### Mean nearest-neighbour distance and minimum optical phonon frequency calculated for crystals that contain sodium

The table summarizes the mean nearest-neighbour distance and minimum optical phonon frequency computed for 15 crystals that contain sodium, using the LDA method as implemented in GPAW 26.7.0.

| crystal | structure | mean nearest-neighbour distance (Å) | min. optical phonon at Γ (cm⁻¹) |
|---|---|---|---|
| NaAlS2 | I4_1/amd | 2.354 | -172 |
| RbNaPb2F6 | P4/mmm | 2.428 | -116 |
| RbNaPb2I6 | P4/mmm | 3.322 | -80 |
| NaSnAs | P6_3mc | 2.772 | 35 |
| Na2Cd3Te4 | P-43m | 2.846 | 38 |
| Na2Mg3Te4 | P-43m | 2.838 | 53 |
| Na2O | rutile | 2.240 | 55 |
| Na3ICl2 | P-6m2 | 2.846 | 60 |
| Na3PSe4 | I-43m | 2.477 | 62 |
| NaAg2 | cubic Laves | 2.886 | 65 |
| Na2ICl | R-3m | 2.882 | 85 |
| NaGaF4 | R-3m | 2.020 | 112 |
| NaGe2 | CdI2 type | 2.653 | 119 |
| NaTiS2 | R-3m | 2.514 | 160 |
| Na2S | antifluorite | 2.765 | 198 |

The minimum optical phonon frequency and the mean nearest-neighbour distance of the listed crystals do not appear to be correlated in any clear way. Among the crystals listed, RbNaPb2I6 exhibits the largest mean nearest-neighbour distance, at 3.322 Å, while NaGaF4 exhibits the smallest, at 2.020 Å. Negative entries in the table denote imaginary phonon frequencies, which indicate that the structure is not stable in this form.